This table gives the bulk modulus and density of 16 crystals of two elements. The figures were calculated, using PW91 within VASP. We include the mean atomic mass for comparison, but it is derived from the formula rather than from the calculations.

| crystal | bulk modulus (GPa) | mean atomic mass (u) | density (g/cm³) |
|---|---|---|---|
| SiSn5 (P-3m1) | 40.1 | 103.6 | 5.077 |
| BAs (zinc blende) | 131.7 | 42.9 | 5.089 |
| AlN (NiAs type) | 241.8 | 20.5 | 3.954 |
| VN (rock salt) | 318.8 | 32.5 | 6.140 |
| CrSi2 (P6_222) | 194.7 | 36.1 | 5.009 |
| TiRu (CsCl type) | 214.7 | 74.5 | 8.452 |
| ScSe (NiAs type) | 82.0 | 62.0 | 4.942 |
| GaRu (CsCl type) | 201.8 | 85.4 | 10.173 |
| SiGe5 (P-3m1) | 61.5 | 65.2 | 4.617 |
| TaN (rock salt) | 331.8 | 97.5 | 14.930 |
| InN (rock salt) | 160.7 | 64.4 | 8.197 |
| AlN (wurtzite) | 195.3 | 20.5 | 3.204 |
| InAs (wurtzite) | 48.9 | 94.9 | 5.324 |
| SiGe (NiAs type) | 70.9 | 50.4 | 4.500 |
| SiC (NiAs type) | 241.3 | 20.0 | 3.912 |
| CuI (zinc blende) | 39.6 | 95.2 | 5.635 |

The density ranges from 3.204 g/cm³ for AlN (wurtzite) up to 14.930 g/cm³ for TaN. The mean atomic mass and the density tend to rise together: a higher mean atomic mass mostly goes with a higher density. One case running against this is SiGe5, whose mean atomic mass (65.2 u) exceeds that of VN (32.5 u) while its density (4.617 g/cm³) is lower than that of VN (6.140 g/cm³). It may seem odd that SiGe5, with the heavier atoms, is less dense than VN. The explanation is simply that its atoms take up more room (23.5 Å³ against 8.8 Å³), and density is mean atomic mass over volume per atom.